Crystals of two elements: calculated mean nearest-neighbour distance and elastic constant C11

For 11 crystals of two elements, the mean nearest-neighbour distance and elastic constant C11 were calculated with LAK using VASP 6.6.1, and the results are collected in the table below.

```
crystal    structure  mean nearest-neighbour distance (Å)  C11 (GPa)
NaBr       rock salt                                2.936      75.40
NaCl       rock salt                                2.801      63.40
LiBr       rock salt                                2.749      45.74
AlSb        wurtzite                                2.711     101.41
HgS      zinc blende                                2.618      63.18
Si3Ge          P-4m2                                2.387     191.64
HfC        rock salt                                2.331     527.49
SnC      zinc blende                                2.208     211.22
GaN        rock salt                                2.126     279.59
NiO        rock salt                                2.120     424.91
TiO2        fluorite                                2.095     685.25
```

Of the crystals listed, TiO2 has the highest elastic constant C11 (685.25 GPa) and LiBr the lowest (45.74 GPa). As a rule, though not in every case, the mean nearest-neighbour distance is smaller where the elastic constant C11 is higher. Compare NaBr with LiBr: the former has the higher elastic constant C11, at 75.40 GPa against 45.74 GPa, but its mean nearest-neighbour distance of 2.936 Å is larger than the 2.749 Å of LiBr.